Listed here are 10 point defects in crystals that contain selenium together with their gap between filled and empty levels and distance to the site's neighbours. The calculations used HISS as implemented in the unnamed code.

```
crystal,crystal structure,defect,gap between filled and empty levels (eV),mean distance to neighbours (Å)
SnPb3Se4,Pmn2_1,"Ge-doped, cell of 32 atoms",0.30,3.0108
SrAgBiSe3,P2_1/m,"Sn-doped, cell of 24 atoms",0.44,2.8827
InCuSe2,I-42d,25% Sb,0.77,2.7505
GaCuSe2,I-42d,"Cr-doped, cell of 32 atoms",1.27,2.5574
Cu2ZnSnSe4,I-42m,"Nb-doped, cell of 40 atoms",1.46,2.4766
CuAgHgSiSe4,I-4,"Zn-doped, cell of 32 atoms",1.54,2.5379
MgMnCr4Se8,F-43m,"Ti-doped, cell of 28 atoms",1.58,2.6117
Cu3PSe4,Pmn2_1,"S-doped, cell of 32 atoms",1.99,2.2731
MgPSe3,–,"S-doped, sheet, cell of 40 atoms",3.66,2.0239
MgSe,zinc blende,"S-doped, cell of 54 atoms",4.14,2.4766
```

At the top of the range in distance to the site's neighbours stands Ge-doped SnPb3Se4 with 3.0108 Å. At the bottom stands S-doped MgPSe3 with 2.0239 Å. As a rule, the entries with a larger distance to the site's neighbours are those with a smaller gap between filled and empty levels. Compare Ti-doped MgMnCr4Se8 with Nb-doped Cu2ZnSnSe4. Ti-doped MgMnCr4Se8 has the larger distance to the site's neighbours, 2.6117 Å against 2.4766 Å, and still its gap between filled and empty levels of 1.58 eV is larger than the 1.46 eV of Nb-doped Cu2ZnSnSe4. Split by whether they contain magnesium, the crystals differ in mean distance to the site's neighbours: 2.3707 Å for those 3, 2.6413 Å for the others.